For 9 films with (111) faces, I calculated the surface energy and mean nearest-neighbour distance with PBE in GPAW. The results are in the table below.

| crystal | crystal structure | film | surface energy (J/m²) | mean nearest-neighbour distance (Å) |
|---|---|---|---|---|
| K(111) | bcc | 16.8 Å | 0.13 | 4.47 |
| In(111) | fcc | 8.3 Å | 0.31 | 3.34 |
| Ga2Au(111) | antifluorite | 14.3 Å | 0.60 | 2.68 |
| Ag2Ru(111) | antifluorite | 3.6 Å | 0.77 | 2.63 |
| Ag(111) | fcc | 7.2 Å | 0.78 | 2.91 |
| Al(111) | fcc | 9.3 Å | 0.85 | 2.85 |
| NiCu2(111) | fluorite | 12.7 Å | 1.04 | 2.35 |
| Pd3Sn(111) | Cu3Au type | 9.3 Å | 1.13 | 2.82 |
| Fe(111) | bcc | 5.7 Å | 2.77 | 2.40 |

The highest surface energy belongs to Fe(111) (2.77 J/m²), and the lowest surface energy to K(111) (0.13 J/m²). The mean nearest-neighbour distance and the surface energy tend to move in opposite directions: crystals with a larger mean nearest-neighbour distance mostly show a lower surface energy. For Ag(111) and Ga2Au(111) the tendency is reversed. The mean nearest-neighbour distance is 2.91 Å for Ag(111) and 2.68 Å for Ga2Au(111), while the surface energy is 0.78 J/m² and 0.60 J/m², so that the surface energy of Ag(111) is higher despite its larger mean nearest-neighbour distance.